## A table of computed volume per atom and density for crystals that contain oxygen

The table lists 10 crystals that contain oxygen with their volume per atom and density. We calculated these values with SevenNet-0, using SevenNet. The calculations do not produce the mean atomic mass. We obtain it from the formula of each crystal.

| crystal | structure | volume per atom (Å³) | density (g/cm³) | mean atomic mass (u) |
|---|---|---|---|---|
| Na3Ti2CoO6 | C2/m | 10.8 | 4.085 | 27 |
| TaRuO4 | Cmmm | 11.5 | 8.357 | 58 |
| CdCu2SnO4 | I4mm | 12.6 | 6.953 | 53 |
| Zr2CO | Imma | 12.7 | 6.878 | 53 |
| ZrO | P-62m | 12.7 | 6.997 | 54 |
| TiTaSn2O6 | Fm-3m | 13.0 | 7.200 | 56 |
| Sr3HfTiO7 | I4mm | 14.2 | 5.872 | 50 |
| LaLuO3 | Imma | 14.9 | 8.088 | 72 |
| NaNbSO2 | P4/mmm | 15.8 | 3.778 | 36 |
| TiSiO4 | C222_1 | 19.5 | 1.989 | 23 |

A higher mean atomic mass usually goes with a higher density in this set. Compare LaLuO3 with TaRuO4. The mean atomic mass is higher for LaLuO3 (72 u against 58 u). The density is lower for LaLuO3 (8.088 g/cm³ against 8.357 g/cm³). Of LaLuO3 and TaRuO4, LaLuO3 has the heavier atoms, yet it is the less dense of the two. Its atoms take up more room, with a volume per atom of 14.9 Å³ against 11.5 Å³. Density is the mean atomic mass divided by the volume per atom. The larger volume per atom of LaLuO3 therefore accounts for the difference. For the 4 crystals that contain titanium, the density averages 4.787 g/cm³. For the others, it averages 6.842 g/cm³. Among these crystals, the density is highest for TaRuO4 (8.357 g/cm³). It is lowest for TiSiO4 (1.989 g/cm³).

The results say nothing about whether all of these crystals can be made. Several may exist only on paper.